The table summarizes the band gaps computed for 12 crystals of space group P-43m, using the AM05 method as implemented in Elk. Structural relaxation was performed separately, using PBE, before the properties were computed. The mean atomic mass column is determined by the formula of each crystal, not by the calculations.

```json
[
  {"crystal": "GePb7", "mean atomic mass (u)": 190.4, "band gap (eV)": 0.00},
  {"crystal": "Hg4Te3Se", "mean atomic mass (u)": 158.0, "band gap (eV)": 0.00},
  {"crystal": "ZnCd3Te4", "mean atomic mass (u)": 114.1, "band gap (eV)": 0.62},
  {"crystal": "In4Sb3P", "mean atomic mass (u)": 106.9, "band gap (eV)": 0.00},
  {"crystal": "ZnCd3Se4", "mean atomic mass (u)": 89.8, "band gap (eV)": 0.58},
  {"crystal": "In4As3P", "mean atomic mass (u)": 89.4, "band gap (eV)": 0.00},
  {"crystal": "GaIn3As4", "mean atomic mass (u)": 89.2, "band gap (eV)": 0.00},
  {"crystal": "ZnCd3S4", "mean atomic mass (u)": 66.4, "band gap (eV)": 1.19},
  {"crystal": "Mg3ZnSe4", "mean atomic mass (u)": 56.8, "band gap (eV)": 2.07},
  {"crystal": "SiSn3C4", "mean atomic mass (u)": 54.0, "band gap (eV)": 1.66},
  {"crystal": "Si7Ge", "mean atomic mass (u)": 33.7, "band gap (eV)": 0.35},
  {"crystal": "Si3SnC4", "mean atomic mass (u)": 31.4, "band gap (eV)": 1.69}
]
```

No uniform trend in band gap is observed along the series ZnCd3S4 1.19 eV, ZnCd3Se4 0.58 eV, ZnCd3Te4 0.62 eV, in which one element is exchanged for successively heavier members of the same group. A broad inverse correlation between band gap and mean atomic mass is observed, with a larger band gap mostly going together with a lower mean atomic mass. This tendency is not followed by ZnCd3Te4 and GaIn3As4. Although the band gap of ZnCd3Te4 is larger (0.62 eV against 0.00 eV), its mean atomic mass of 114.1 u is higher than the 89.2 u of GaIn3As4. The 3 crystals that contain indium show a mean band gap of 0.00 eV, compared with 0.91 eV for the remaining ones.

It is known that AM05 tends to give band gaps below the measured values.